### Selected point defects in crystals that contain sulfur and their calculated maximum shift of a host atom, defect formation energy and outward shift of the neighbours

This table gives calculated values of the maximum shift of a host atom, defect formation energy and outward shift of the neighbours for 10 point defects in crystals that contain sulfur. The calculations used MACE-MPA-0+D3(BJ) and were carried out in MACE 0.3.16.

| crystal | crystal structure | defect | max. shift of a host atom (Å) | defect formation energy (eV) | mean outward shift of neighbours (Å) |
|---|---|---|---|---|---|
| GaInS2 | R3m | Ga-on-In antisite, cell of 28 atoms | 0.20 | −0.40 | −0.2 |
| ZnCd3S4 | P3m1 | Cd vacancy (site 1 of 3), cell of 31 atoms | 0.25 | 2.96 | −0.2 |
| In6Se5S | Cm | Se vacancy (site 1 of 5), cell of 35 atoms | 0.42 | 2.30 | −0.4 |
| ZrSnS4 | P3m1 | Sn vacancy, cell of 23 atoms | 1.18 | 4.19 | −0.2 |
| Ga4Se3S | P3m1 | Ga vacancy (site 1 of 4), cell of 31 atoms | 1.10 | 2.47 | −0.6 |
| WMoTe2S2 | P-6m2 | Te vacancy, −0.75% biaxial strain in the (0001) plane, cell of 23 atoms | 0.11 | 1.68 | −0.1 |
| In4TeSeS2 | P3m1 | In-on-Se antisite, cell of 32 atoms | 0.06 | 2.29 | −0.1 |
| Hf5Se9S | P3m1 | Se vacancy (site 3 of 9), cell of 44 atoms | 0.25 | 3.15 | 0.2 |
| Al4Se3S | P3m1 | Se-on-S antisite, cell of 32 atoms | 0.05 | 0.32 | 0.1 |
| PtSnS4 | P3m1 | Pt vacancy, cell of 23 atoms | 0.89 | 3.87 | −0.2 |

A higher defect formation energy is, for the most part, accompanied by a larger maximum shift of a host atom. One deviation concerns the In-on-Se antisite in In4TeSeS2 and the Ga-on-In antisite in GaInS2. The defect formation energy is higher for the In-on-Se antisite in In4TeSeS2, at 2.29 eV against −0.40 eV, but the maximum shift of a host atom of the In-on-Se antisite in In4TeSeS2, 0.06 Å, is smaller than that of the Ga-on-In antisite in GaInS2, 0.20 Å. Among the crystals in the table, the Sn vacancy in ZrSnS4 has the largest maximum shift of a host atom, at 1.18 Å, and the Se-on-S antisite in Al4Se3S has the smallest maximum shift of a host atom, at 0.05 Å.